### Computed minimum direct gaps for a set of crystals of two elements

This table collects the minimum direct gaps of 9 crystals of two elements. The values come from PBEsol+D3(BJ) calculations carried out in GPAW 26.7.0. The structures used here are those obtained by relaxation with r2SCAN+D3(BJ). Mean atomic mass is determined by the formula and was not calculated.

```
crystal  structure  minimum direct gap (eV)  mean atomic mass (u)
BiBr          C2/m                    0.617                 144.4
SbI3           R-3                    2.019                 125.6
HgF         I4/mmm                    2.392                 109.8
InSe           R3m                    0.304                  96.9
BeI2          Ibam                    4.273                  87.6
BeTe          R-3m                    2.562                  68.3
BeBr2         Ibam                    5.385                  56.3
BeSe     NiAs type                    2.936                  44.0
BeCl2         Ibam                    6.723                  26.6
```

Of all entries, BeCl2 has the largest minimum direct gap, at 6.723 eV. InSe has the smallest, at 0.304 eV. A larger minimum direct gap generally goes with a lower mean atomic mass. An exception is SbI3. With a larger minimum direct gap than InSe (2.019 eV and 0.304 eV), it has the higher mean atomic mass (125.6 u and 96.9 u). Down the group, the minimum direct gap falls at every step: BeCl2 6.723 eV, BeBr2 5.385 eV, BeI2 4.273 eV.